Table of minimum direct gap, ionisation energy and mean nearest-neighbour distance for single layers that contain antimony

This table collects minimum direct gap, ionisation energy and mean nearest-neighbour distance for 10 single layers that contain antimony, all obtained from PBEsol calculations in GPAW 26.7.0.

\begin{tabular}{lrrr}
\hline
crystal & minimum direct gap (eV) & ionisation energy (eV) & mean nearest-neighbour distance (Å) \\
\hline
SbP & 0.26 & 4.0 & 2.4073 \\
SrSbSe2Cl & 0.39 & 5.4 & 2.7529 \\
GeSnSb4S8 & 0.67 & 5.5 & 2.6610 \\
HgSbSe2S & 0.79 & 5.8 & 2.4584 \\
CdBiSbTe4 & 0.83 & 5.0 & 2.9913 \\
ScSb3Te3Se3 & 1.23 & 5.2 & 2.7893 \\
In2SbBr & 1.37 & 4.6 & 2.9139 \\
Sb & 1.69 & 4.8 & 2.8158 \\
SbAsI6 & 2.17 & 6.0 & 2.8744 \\
NaSbBr4 & 2.18 & 6.7 & 2.8132 \\
\hline
\end{tabular}

The minimum direct gap and the mean nearest-neighbour distance tend to rise together. Where the minimum direct gap is larger, the mean nearest-neighbour distance is mostly larger. Compare NaSbBr4 and CdBiSbTe4. The minimum direct gap is 2.18 eV for NaSbBr4 and 0.83 eV for CdBiSbTe4, and the mean nearest-neighbour distance is 2.8132 Å for NaSbBr4 and 2.9913 Å for CdBiSbTe4. The crystal with the larger minimum direct gap thus has the smaller mean nearest-neighbour distance, against the tendency. The mean nearest-neighbour distance ranges from 2.4073 Å for SbP to 2.9913 Å for CdBiSbTe4.